## Calculated bulk modulus, shear modulus, Debye temperature and volume per atom of crystals of space group Pmm2

For 12 crystals of space group Pmm2 I calculated the bulk modulus, shear modulus, Debye temperature and volume per atom with Stillinger-Weber, running the calculations in LAMMPS. The table lists the results.

```
crystal	bulk modulus (GPa)	shear modulus (GPa)	elastic Debye temperature (K)	volume per atom (Å³)
Hg8Te7Se	43.33	14.81	141	32.96
Hg4Te2SeS	48.63	16.00	152	29.93
Cd2Hg2Te2SeS	48.07	20.39	185	29.92
CdHgTeS	50.06	21.16	192	29.07
Zn3HgTe3S	58.28	21.19	206	27.34
Hg4SeS3	63.82	22.70	192	25.84
Cd4Te2SeS	48.16	25.26	226	29.92
ZnHgSeS	69.50	26.93	235	23.93
Cd4TeSe3	50.18	27.43	234	29.16
Zn4TeSeS2	86.67	29.93	293	22.84
Cd3HgSe2S2	57.71	31.76	256	26.32
Zn4Te2SeS	81.11	32.58	285	24.94
```

The bulk modulus is highest for Zn4TeSeS2, at 86.67 GPa, and lowest for Hg8Te7Se, at 43.33 GPa. As a rule, the bulk modulus is lower where the volume per atom is larger, though not in every case. Against this tendency, the bulk modulus of Hg4Te2SeS (48.63 GPa) is higher than that of Cd2Hg2Te2SeS (48.07 GPa), although Hg4Te2SeS has a larger volume per atom (29.93 Å³ against 29.92 Å³).